This table contains calculated band gaps for 21 crystals that contain silicon. Method: mBJ. Program: VASP. Lattice parameters and atomic positions come from an earlier relaxation with PBE. The mean atomic mass is not a calculated result. It follows from the chemical formula.

| crystal | structure | mean atomic mass (u) | band gap (eV) |
|---|---|---|---|
| HfSi2SnO8 | P2_1 | 40.11 | 5.483 |
| Si2SnCO8 | C2 | 26.24 | 4.755 |
| SiSnSe4 | Fmm2 | 77.11 | 1.711 |
| Si2TeS3 | C2 | 46.66 | 2.758 |
| SiC7 | P-43m | 14.02 | 3.562 |
| Ba3SiS | Pm-3m | 94.43 | 0.000 |
| SiO2 | Cc | 20.03 | 8.782 |
| SiSnC2 | P3m1 | 42.70 | 1.822 |
| HfSi2GeO8 | I-4m2 | 36.27 | 2.770 |
| Hf2SiN4 | Cc | 63.01 | 3.215 |
| Si2SnSe6 | C2 | 72.08 | 1.283 |
| Si5Sn | P3m1 | 43.19 | 0.587 |
| Si6SnC7 | I-4m2 | 26.52 | 1.901 |
| HfSi4C5 | Imm2 | 35.09 | 1.584 |
| Hf3Si3N8 | P-6 | 52.27 | 3.308 |
| HfSi3GeSnN8 | Pm | 40.44 | 3.000 |
| Si2GeSn3N8 | Pm | 42.64 | 2.248 |
| Si5Ge3 | P-43m | 44.79 | 1.219 |
| SiGeO4 | P2 | 27.45 | 6.579 |
| HfSi2SnO8 | I-4m2 | 40.11 | 4.245 |
| SiCO4 | C2 | 17.35 | 6.930 |

A higher mean atomic mass mostly goes with a smaller band gap in this set. An exception is Hf3Si3N8: its mean atomic mass is higher than that of HfSi4C5 (52.27 u against 35.09 u), but its band gap is larger (3.308 eV against 1.584 eV). Mean band gap: 5.649 eV for the 7 crystals that contain oxygen, 2.014 eV for the rest.